Calculated volume per atom and density for crystals of the Cu3Au type

For 7 crystals of the Cu3Au type, the volume per atom and density were calculated with r2SCAN in VASP 6.6.1 and are given in the table.

| crystal | volume per atom (Å³) | density (g/cm³) |
|---|---|---|
| ThTl3 | 27.7 | 12.664 |
| LuIn3 | 23.8 | 9.073 |
| Ta3Sn | 18.7 | 14.702 |
| CdAg3 | 18.0 | 10.068 |
| Ti3In | 17.9 | 5.978 |
| Ti3Al | 16.5 | 4.290 |
| Ti3Ga | 16.1 | 5.503 |

A volume per atom of 27.7 Å³ is calculated for ThTl3, the largest value in the table. The smallest, 16.1 Å³, belongs to Ti3Ga. Where the density is higher, the volume per atom is usually larger too. This does not hold for Ta3Sn and ThTl3. The density of Ta3Sn is higher, 14.702 g/cm³ against 12.664 g/cm³, while its volume per atom is smaller, 18.7 Å³ against 27.7 Å³. The density equals the mean atomic mass over the volume per atom, converted to g/cm³ by a factor of 1.6605 when the mass is given in u and the volume in Å³. For the 3 crystals that contain titanium, the volume per atom averages 16.8 Å³. The remaining crystals average 22.1 Å³. Along Ti3Al 16.5 Å³, Ti3Ga 16.1 Å³, Ti3In 17.9 Å³, where only one element changes down a group, the volume per atom shows no steady trend.